The table lists the densities of states near the Fermi level of 7 crystals that contain tantalum, calculated with r2SCAN+SOC in VASP 6.6.1. The crystal structures were relaxed beforehand with a different method, r2SCAN. The mean atomic mass is not a calculated result. It follows from the chemical formula.

| crystal | structure | DOS within 0.2 eV of the Fermi level (states/eV per atom) | mean atomic mass (u) |
|---|---|---|---|
| TaW3 | Ama2 | 0.6 | 183.1 |
| Ta3W5 | Im-3m | 0.5 | 182.8 |
| Sr2TaFeO6 | P4/mmm | 0.1 | 50.8 |
| Ta3Nb | Cmmm | 1.4 | 158.9 |
| TaVN2 | P-6m2 | 0.1 | 65.0 |
| TaFePb2O6 | P4/mmm | 0.1 | 74.7 |
| Zr2TaSi2 | P4/mbm | 0.4 | 83.9 |

Most crystals with a higher density of states near the Fermi level also show a higher mean atomic mass. Ta3Nb departs from the tendency relative to TaW3: a higher density of states near the Fermi level (1.4 states/eV per atom against 0.6 states/eV per atom) with a lower mean atomic mass (158.9 u against 183.1 u).